Using PBE as implemented in VASP, we obtain the ionisation energy and electron affinity of 7 films that contain titanium, shown in the table. All crystal structures are relaxed beforehand with PBEsol.

```
crystal	crystal structure	film	ionisation energy (eV)	electron affinity (eV)
KTiSe2(11-20)	R3m	7.5 Å	2.3	2.2
TiO2(001)	P2_1/c	12.3 Å	7.6	4.9
TiPtGe2(100)	Pmn2_1	3.7 Å	4.2	4.2
TiGeO4(010)	Cmmm	12.9 Å	7.8	6.4
ZrTiO4(001)	I4_1/a	5.2 Å	7.4	4.1
TiInF4(110)	P-43m	7.2 Å	3.1	2.9
Cs2TiCl6(111)	Fm-3m	5.9 Å	6.6	4.2
```

The largest electron affinity belongs to TiGeO4(010), with 6.4 eV. At the other end, the electron affinity of KTiSe2(11-20) is smallest, with 2.2 eV. The electron affinity and the ionisation energy follow a common tendency, with a larger electron affinity generally going with a higher ionisation energy. Compared with ZrTiO4(001), TiPtGe2(100) has a larger electron affinity (4.2 eV against 4.1 eV) but a lower ionisation energy (4.2 eV against 7.4 eV), contrary to the trend. Averaged over the 3 crystals that contain oxygen, the electron affinity is 5.1 eV, compared with 3.4 eV for the rest.